Crystals of space group P3m1: effective electron mass and minimum direct gap

For 8 crystals of space group P3m1 I calculated effective electron mass and minimum direct gap with WC. The runs were done in Quantum ESPRESSO, and the results are in the table. The structures had been relaxed with PBEsol beforehand. Unlike the other columns, mean atomic mass follows from the formula and was not calculated.

```
crystal    electron mass (mₑ)  minimum direct gap (eV)  mean atomic mass (u)
LaScO3                  1.002                    3.781                    46
B3P2N                   0.415                    0.999                    18
GaBN2                   0.376                    3.307                    27
Al5GaN6                 0.288                    3.361                    24
MgZn5S6                 0.174                    2.092                    45
MgZn5Te6                0.093                    1.250                    93
ZnCd2SeS2               0.089                    0.538                    72
GaIn2P3                 0.062                    0.474                    65
```

Effective electron mass ranges from 0.062 mₑ for GaIn2P3 to 1.002 mₑ for LaScO3. There is a positive tendency between effective electron mass and minimum direct gap. Where the effective electron mass is larger, the minimum direct gap is mostly larger too. B3P2N goes against this: its effective electron mass is larger than that of Al5GaN6 (0.415 mₑ against 0.288 mₑ), yet its minimum direct gap is smaller (0.999 eV against 3.361 eV).